**Maximum shift of a host atom and outward shift of the neighbours for point defects in crystals that contain zinc**

We calculated maximum shift of a host atom and outward shift of the neighbours for 19 point defects in crystals that contain zinc. The method was Stillinger-Weber. The program was LAMMPS. The results are listed below.

| crystal | crystal structure | defect | max. shift of a host atom (Å) | mean outward shift of neighbours (Å) |
|---|---|---|---|---|
| Zn3Hg3Te2Se3S | P31m | Hg-on-Zn antisite, cell of 36 atoms | 0.13 | 0.12 |
| Zn2SeS | R3m | Se-on-S antisite (site 2 of 2), cell of 32 atoms | 0.11 | 0.07 |
| Zn3SeS2 | C222_1 | Se-on-S antisite (site 2 of 2), cell of 24 atoms | 0.07 | 0.07 |
| ZnCd5Te3Se3 | Cm | Se vacancy (site 2 of 3), cell of 35 atoms | 0.10 | 0.03 |
| Zn5SeS4 | I-4 | S vacancy, cell of 29 atoms | 0.03 | −0.01 |
| ZnCdSeS | P3m1 | Se vacancy (next to 3 Cd and 1 Zn), cell of 31 atoms | 0.11 | −0.06 |
| Zn3Cd2Te4Se | R3m | Zn-on-Te antisite (site 4 of 4), cell of 30 atoms | 0.09 | −0.07 |
| Zn3Hg2SeS4 | R3m | S vacancy (site 2 of 4), cell of 29 atoms | 0.11 | −0.08 |
| ZnCd5Se5S | Pm | Zn-on-Cd antisite (site 5 of 5), cell of 24 atoms | 0.12 | −0.10 |
| Zn2TeS | P3m1 | Te vacancy (site 3 of 3), cell of 35 atoms | 0.16 | −0.11 |
| ZnCd3Te2S2 | Cmm2 | Cd vacancy (site 1 of 2), cell of 31 atoms | 0.41 | −0.12 |
| ZnCd3S4 | P-43m | Zn-on-Cd antisite, cell of 32 atoms | 0.12 | −0.12 |
| Zn5HgTe6 | P3m1 | Te vacancy (site 4 of 6), cell of 35 atoms | 0.16 | −0.13 |
| Zn4Cd2Te3S3 | Cm | Cd vacancy (next to 2 S and 2 Te), cell of 35 atoms | 0.46 | −0.18 |
| Zn3CdSeS3 | P3m1 | Zn vacancy (next to 4 S), +3% biaxial strain in the (0001) plane, cell of 31 atoms | 0.66 | −0.20 |
| Zn4CdS5 | R3m | Zn vacancy (site 4 of 4), cell of 29 atoms | 0.34 | −0.32 |
| Zn3CdS4 | P3m1 | Zn vacancy (site 1 of 3), cell of 31 atoms | 0.34 | −0.33 |
| Zn3Cd3Se2S4 | P3m1 | Cd vacancy (site 3 of 3), cell of 35 atoms | 0.44 | −0.34 |
| ZnCd3HgSe5 | Cm | Zn vacancy, cell of 39 atoms | 0.43 | −0.40 |

A larger outward shift of the neighbours tends to go with a smaller maximum shift of a host atom. The Hg-on-Zn antisite in Zn3Hg3Te2Se3S and the Zn-on-Te antisite in Zn3Cd2Te4Se are one exception to this. The outward shift of the neighbours of the Hg-on-Zn antisite in Zn3Hg3Te2Se3S is larger (0.12 Å against −0.07 Å). Its maximum shift of a host atom is larger (0.13 Å against 0.09 Å). The outward shift of the neighbours ranges from −0.40 Å for the Zn vacancy in ZnCd3HgSe5 to 0.12 Å for the Hg-on-Zn antisite in Zn3Hg3Te2Se3S.